For 12 crystals that contain palladium, the net spin moment per atom, density of states near the Fermi level and formation energy below were calculated with PBEsol using VASP.

| crystal | net moment per atom (μB) | DOS within 0.2 eV of the Fermi level (states/eV per atom) | formation energy (eV/atom) |
|---|---|---|---|
| Pd3Ru3Si2Ge (P-6) | 0.03 | 0.939 | −0.36 |
| MnPd2Pt2Ru3 (Pmmm) | 0.15 | 1.208 | 0.01 |
| Co3Pd3Si2Ge (Pm) | 0.22 | 0.800 | −0.42 |
| CoPdB (Fmmm) | 0.29 | 0.854 | −0.06 |
| Fe2Ni4PdPt (Pmm2) | 1.17 | 0.822 | −0.09 |
| MnFeNi5Pd (Pmm2) | 1.20 | 0.752 | −0.08 |
| Co2Pd (P4/mmm) | 1.41 | 1.711 | 0.83 |
| Fe2Co3Pd3 (R-3m) | 1.49 | 1.006 | 0.10 |
| MnCoNiPd (Pmm2) | 1.55 | 0.862 | 0.04 |
| Fe5Co2Pd2Pt (Amm2) | 1.84 | 0.769 | 0.02 |
| Fe2Pd (I4/mmm) | 1.91 | 0.819 | 0.05 |
| Mn2PdPt (F-43m) | 1.95 | 1.115 | 0.06 |

The net spin moment per atom ranges from 0.03 μB for Pd3Ru3Si2Ge to 1.95 μB for Mn2PdPt. A larger net spin moment per atom tends to go with a higher formation energy. Fe2Ni4PdPt and MnPd2Pt2Ru3 run against the tendency. Fe2Ni4PdPt has the larger net spin moment per atom, 1.17 μB against 0.15 μB, yet the lower formation energy, −0.09 eV/atom against 0.01 eV/atom. Averaged over the 5 crystals that contain iron, the net spin moment per atom is 1.52 μB. Over the others it is 0.80 μB.